Table of band gap, ionisation energy and electron affinity for films with (001) faces

Below are the band gap, ionisation energy and electron affinity of 15 films with (001) faces. They were calculated with PBEsol. The program was SIESTA 5.4.2. The geometries come from an earlier relaxation with PBE, a separate method.

| crystal | crystal structure | film | band gap (eV) | ionisation energy (eV) | electron affinity (eV) |
|---|---|---|---|---|---|
| SiGeO4(001) | P2_1/c | 9.4 Å | 2.47 | 7.033 | 4.561 |
| PtBiTe(001) | P2_13 | 6.8 Å | 0.28 | 4.561 | 4.284 |
| CoSe2(001) | Pa-3 | 5.8 Å | 0.24 | 4.943 | 4.701 |
| Ge(001) | diamond | 8.6 Å, H-capped | 1.12 | 4.817 | 3.696 |
| CaWO4(001) | I4_1/a | 11.5 Å | 3.82 | 7.438 | 3.623 |
| ScTaO4(001) | P2/c | 5.2 Å | 2.88 | 6.639 | 3.757 |
| MgWO4(001) | P2/c | 5.0 Å | 4.29 | 7.635 | 3.349 |
| HfO2(001) | Pbca | 5.1 Å | 2.73 | 7.028 | 4.299 |
| SiO2(001) | P4_2/mnm | 6.7 Å | 2.04 | 6.931 | 4.887 |
| HfGeO4(001) | I4_1/a | 10.6 Å | 3.46 | 7.398 | 3.940 |
| In2MoO6(001) | P4_2/mnm | 4.8 Å | 0.74 | 5.003 | 4.259 |
| HfSnO4(001) | P2_1/c | 8.1 Å | 2.06 | 6.432 | 4.372 |
| Li2CO3(001) | C2/c | 5.8 Å | 5.21 | 6.093 | 0.885 |
| Al2O3(001) | C2/m | 11.0 Å | 2.65 | 6.703 | 4.057 |
| Al4GeO8(001) | C2/m | 22.9 Å | 1.78 | 6.706 | 4.925 |

No crystal in the table has an ionisation energy above that of MgWO4(001), which is 7.635 eV. None has an ionisation energy below that of PtBiTe(001), which is 4.561 eV. In most cases, the crystal with the higher ionisation energy also has the larger band gap. Compare SiGeO4(001) with Li2CO3(001). The ionisation energy is higher for SiGeO4(001) (7.033 eV against 6.093 eV). The band gap is smaller for SiGeO4(001) (2.47 eV against 5.21 eV). This runs against the tendency.